Table of bulk modulus, minimum direct gap, Young's modulus and elastic constant C44 for crystals of three elements

For 8 crystals of three elements, the bulk modulus, minimum direct gap, Young's modulus and elastic constant C44 below were calculated with PBE in VASP.

```
crystal                    bulk modulus (GPa)  minimum direct gap (eV)  Young's modulus (GPa)  C44 (GPa)
Cu3Ag3N2 (P-4m2)                           89                     0.61                  64.89         10
Lu2CdS4 (spinel)                           66                     1.22                  65.96         32
Ca2RuH6 (Fm-3m)                            57                     2.41                  99.61         36
GaIn3O6 (R-3)                             123                     1.21                 155.03         48
Li2SnN2 (P-3m1)                           114                     2.03                 205.05         87
MgSiN2 (P3m1)                             150                     1.46                 208.35         60
HfPbO3 (cubic perovskite)                 167                     2.48                 223.26         72
Al3BiO6 (R3)                              173                     2.81                 223.69         74
```

The largest minimum direct gap belongs to Al3BiO6, the smallest to Cu3Ag3N2. Where the minimum direct gap is larger, the Young's modulus is mostly higher as well. One exception: Ca2RuH6 has a larger minimum direct gap than MgSiN2 (2.41 eV against 1.46 eV), while its Young's modulus is lower (99.61 GPa against 208.35 GPa). Mean minimum direct gap: 1.37 eV for the 3 crystals that contain nitrogen, 2.03 eV for the rest. For Lu2CdS4 and GaIn3O6, the minimum direct gap is close (1.22 eV, 1.21 eV), while the Young's modulus is not (65.96 GPa, 155.03 GPa).